### Crystals of three elements compared by minimum direct gaps

The rows hold 8 crystals of three elements. Their minimum direct gaps are calculated values, obtained with vdW-DF-cx in VASP 6.6.1. The structures were relaxed beforehand with HSE06. The mean atomic mass was not computed. It is read off the chemical formula.

| crystal | structure | mean atomic mass (u) | minimum direct gap (eV) |
|---|---|---|---|
| InCuO2 | R-3m | 52.6 | 0.79 |
| CdSiP2 | I-42d | 50.6 | 1.32 |
| ZnBeTe2 | I-42d | 82.4 | 2.08 |
| TaZn2N3 | Cmc2_1 | 59.0 | 2.47 |
| ScVO4 | I4_1/a | 26.6 | 2.50 |
| ScTaO4 | P2/c | 48.3 | 4.14 |
| MgCN2 | P6_3/mmc | 16.1 | 4.15 |
| MgGeO3 | R-3 | 29.0 | 4.40 |

Where the mean atomic mass is higher, the minimum direct gap is mostly smaller. Compare ZnBeTe2 with InCuO2. The mean atomic mass is 82.4 u for ZnBeTe2 and 52.6 u for InCuO2. The minimum direct gap is 2.08 eV and 0.79 eV. So ZnBeTe2 has the higher mean atomic mass and yet the larger minimum direct gap. The largest minimum direct gap belongs to MgGeO3 (4.40 eV), and the smallest minimum direct gap to InCuO2 (0.79 eV).